### Single layers: calculated minimum direct gap, electron affinity and ionisation energy

Using VASP with LDA, we calculated the minimum direct gap, electron affinity and ionisation energy of 8 single layers, and the results are collected in the table.

```
crystal  minimum direct gap (eV)  electron affinity (eV)  ionisation energy (eV)
LiHO                         3.9                    1.30                     5.2
NbSeI2                       0.6                    4.83                     5.4
MgI2                         4.0                    2.97                     6.5
Y2MgH8                       2.4                    4.43                     6.8
PtO2                         2.2                    5.46                     7.1
MgAl2H8                      4.6                    3.39                     7.8
MoO3                         2.4                    7.23                     8.7
ZnCd3F8                      3.7                    5.11                     8.8
```

At 7.23 eV, the electron affinity of MoO3 is the largest listed. LiHO sits at the other end with 1.30 eV. Sorting by ionisation energy shows a tendency: the higher the ionisation energy, the larger the electron affinity, with some departures. For MgAl2H8 (ionisation energy 7.8 eV, electron affinity 3.39 eV) and NbSeI2 (ionisation energy 5.4 eV, electron affinity 4.83 eV), the tendency fails: the higher ionisation energy belongs to MgAl2H8, yet its electron affinity is smaller. Of the entries, 3 contain hydrogen. Their mean electron affinity is 3.04 eV, against 5.12 eV for the remainder.